This table covers 6 crystals of space group P-31m. It shows the elastic constant C44 and mean nearest-neighbour distance of each. The values were computed with LDA, using CP2K.

| crystal | C44 (GPa) | mean nearest-neighbour distance (Å) |
|---|---|---|
| GeSn2Se6 | 9.5 | 2.596 |
| SbI3 | 4.4 | 3.014 |
| ScI3 | 5.5 | 2.837 |
| AsI3 | 2.0 | 2.844 |
| InGeTe3 | 9.7 | 2.613 |
| BiI3 | 4.8 | 3.068 |

BiI3 has the largest mean nearest-neighbour distance in the table, at 3.068 Å. GeSn2Se6 has the smallest, at 2.596 Å. Crystals with a higher elastic constant C44 mostly have a smaller mean nearest-neighbour distance. This is a tendency, not a strict rule. An exception: BiI3 has an elastic constant C44 of 4.8 GPa, above the 2.0 GPa of AsI3. Its mean nearest-neighbour distance, 3.068 Å, is larger than the 2.844 Å of AsI3. Only one element differs along AsI3 2.844 Å, SbI3 3.014 Å, BiI3 3.068 Å. It moves down the periodic table within its group. The mean nearest-neighbour distance goes up each time.